## Films with (001) faces that contain oxygen compared by band gap and ionisation energy

This table gives the band gap and ionisation energy of 9 films with (001) faces that contain oxygen. The figures were calculated, using HSEsol within VASP 6.6.1. Before these calculations, the structures were relaxed using PBEsol, which is not the method used for the values here.

| crystal | crystal structure | film | band gap (eV) | ionisation energy (eV) |
|---|---|---|---|---|
| AlGaCu2O4(001) | Pnnm | 5.8 Å | 2.57 | 5.804 |
| TaAlSeO3(001) | – | 10 Å, Se at the surface | 1.89 | 6.592 |
| HfGeO4(001) | P2/c | 4.9 Å | 4.28 | 6.950 |
| SnSO(001) | P2_13 | 11.5 Å | 1.95 | 7.008 |
| SnO2(001) | rutile | 8.0 Å | 2.15 | 7.755 |
| TaAlO4(001) | – | 10 Å, O at the surface | 4.48 | 8.005 |
| TaInO4(001) | P2/c | 5.2 Å | 4.39 | 8.121 |
| HfO2(001) | P2_1/c | 10.3 Å | 5.26 | 8.257 |
| TiGe2O6(001) | C2 | 11.6 Å | 5.28 | 9.618 |

The band gap ranges from 1.89 eV for TaAlSeO3(001) up to 5.28 eV for TiGe2O6(001). There is a tendency, rather than a strict rule, for a larger band gap to accompany a higher ionisation energy. One case running against this is AlGaCu2O4(001), whose band gap (2.57 eV) exceeds that of SnSO(001) (1.95 eV) while its ionisation energy (5.804 eV) is lower than that of SnSO(001) (7.008 eV). HfGeO4(001) also departs from the pattern when set against SnO2(001): its band gap is larger (4.28 eV against 2.15 eV), yet its ionisation energy is lower (6.950 eV against 7.755 eV).